For 16 crystals that contain niobium, the table gives the formation energy and density of states near the Fermi level. These are calculated values, obtained with LDA in Quantum ESPRESSO 7.5. The mean atomic mass column is derived from the formula and is not a computed property.

| crystal | formation energy (eV/atom) | mean atomic mass (u) | DOS within 0.2 eV of the Fermi level (states/eV per atom) |
|---|---|---|---|
| NbRe5 (Cmmm) | 0.14 | 170.66 | 0.93 |
| NbW5 (Cmmm) | -0.05 | 168.68 | 0.39 |
| Ta5Nb (Cmmm) | 0.00 | 166.28 | 1.31 |
| NbW (Cmmm) | -0.06 | 138.37 | 0.57 |
| Nb2W2Mo (C2/m) | -0.07 | 129.89 | 0.51 |
| TaNbC (P3m1) | -0.59 | 95.29 | 0.33 |
| Ta3NbC4 (R-3m) | -0.67 | 85.47 | 0.34 |
| NbW2CN2 (P-6m2) | -0.85 | 83.44 | 0.29 |
| NbAs2 (C2/m) | -0.59 | 80.92 | 0.10 |
| NbAlRu2 (Heusler) | -0.63 | 80.51 | 0.09 |
| HfNbN2 (P-3m1) | -1.84 | 74.85 | 0.29 |
| TaNb4N5 (R-3m) | -1.40 | 62.26 | 0.45 |
| NbNiSi (half-Heusler) | -0.43 | 59.89 | 0.90 |
| Nb3CN2 (R32) | -1.16 | 53.12 | 0.43 |
| TiNbV2N4 (P3m1) | -1.55 | 37.34 | 0.44 |
| TiNbO4 (Cmmm) | -3.18 | 34.13 | 0.57 |

By and large, the mean atomic mass and the formation energy rise together here: where the mean atomic mass is higher, the formation energy is usually higher too. NbW2CN2 runs against this trend. Its mean atomic mass is higher than that of NbNiSi (83.44 u against 59.89 u), yet its formation energy is lower (-0.85 eV/atom against -0.43 eV/atom). Likewise, HfNbN2 has a higher mean atomic mass than Nb3CN2 (74.85 u and 53.12 u), while its formation energy of -1.84 eV/atom is lower than the -1.16 eV/atom found for Nb3CN2. The highest formation energy in the table belongs to NbRe5, at 0.14 eV/atom. At the other end, TiNbO4 has the lowest formation energy, at -3.18 eV/atom. Among these crystals, 5 contain nitrogen. Their mean formation energy is -1.36 eV/atom, while the rest have a mean formation energy of -0.56 eV/atom.